### Maximum zone-centre phonon frequency without LO shift and mean nearest-neighbour distance of crystals of space group Imm2

Here we have 12 crystals of space group Imm2, and for each one the table lists the maximum zone-centre phonon frequency without LO shift and mean nearest-neighbour distance, all calculated with PBEsol in VASP 6.6.1.

| crystal | max. phonon at Γ, no LO shift (cm⁻¹) | mean nearest-neighbour distance (Å) |
|---|---|---|
| NaNO2 | 1342.84 | 1.5662 |
| ScAl2InO6 | 735.75 | 1.9255 |
| BaCaTi2O6 | 799.88 | 2.0202 |
| Al2InP2N | 709.46 | 2.0972 |
| In3P2N | 502.88 | 2.2976 |
| Ga3AsP2 | 369.58 | 2.3669 |
| AlGa2AsP2 | 422.71 | 2.3712 |
| MgZn2Se2S | 344.06 | 2.4137 |
| AlGa4As4P | 411.81 | 2.4163 |
| MgZn3CdSe5 | 325.50 | 2.4809 |
| In3SbP2 | 315.34 | 2.5886 |
| MgZn2Cd2Te5 | 282.84 | 2.7052 |

As a rough rule in this table, a higher maximum zone-centre phonon frequency without LO shift goes along with a smaller mean nearest-neighbour distance, with some exceptions. Take BaCaTi2O6 and ScAl2InO6, though. The maximum zone-centre phonon frequency without LO shift of BaCaTi2O6 is higher, 799.88 cm⁻¹ to 735.75 cm⁻¹, but its mean nearest-neighbour distance, at 2.0202 Å, is larger than the 1.9255 Å of ScAl2InO6.

Of all the crystals here, NaNO2 gives the highest maximum zone-centre phonon frequency without LO shift, 1342.84 cm⁻¹, and MgZn2Cd2Te5 the lowest maximum zone-centre phonon frequency without LO shift, 282.84 cm⁻¹. If we take just the 3 crystals that contain oxygen, their maximum zone-centre phonon frequency without LO shift averages 959.49 cm⁻¹, against 409.35 cm⁻¹ for the other crystals.

These are calculations, so they do not show whether every crystal here can be made. A few exist only on paper.